Band gaps of crystals that contain oxygen

These are calculated values, not measured ones: band gaps for 16 crystals that contain oxygen, computed with RPBE using GPAW 26.7.0. Before these calculations, the structures had been relaxed with PBEsol. Unlike the other columns, the mean atomic mass comes from the formula, not from the calculations.

| crystal | structure | band gap (eV) | mean atomic mass (u) |
|---|---|---|---|
| WO2 | P4_2/mnm | 0.0 | 71.9 |
| VP2O7 | P2_1/c | 0.0 | 22.5 |
| Ti2MnFeO6 | R3 | 0.0 | 30.3 |
| TiGa3O6 | R3 | 0.0 | 35.3 |
| NaLaTaFeO6 | F-43m | 0.0 | 49.5 |
| W2MoO9 | Cmmm | 0.3 | 50.6 |
| TiSi3O8 | P2/m | 1.3 | 21.7 |
| Ba2CaTi4PbO12 | I4mm | 1.9 | 45.3 |
| HfSiO4 | Cmmm | 2.0 | 45.1 |
| ZnCdSiGeO6 | R3 | 2.2 | 37.4 |
| LiLaSn2O6 | I-42m | 2.4 | 47.9 |
| NaTaNbAgO6 | R3 | 2.8 | 50.1 |
| AlGa3O6 | Cm | 2.8 | 33.2 |
| Zr2HfTiO8 | C222 | 3.1 | 44.7 |
| BaPb2As2O8 | P1 | 3.3 | 63.8 |
| Si2N2O | Cmc2_1 | 5.2 | 20.0 |

Sorting by band gap does not put the mean atomic mass in any recognizable order. These results do not establish that all the crystals can be made, and some of them have only been described on paper.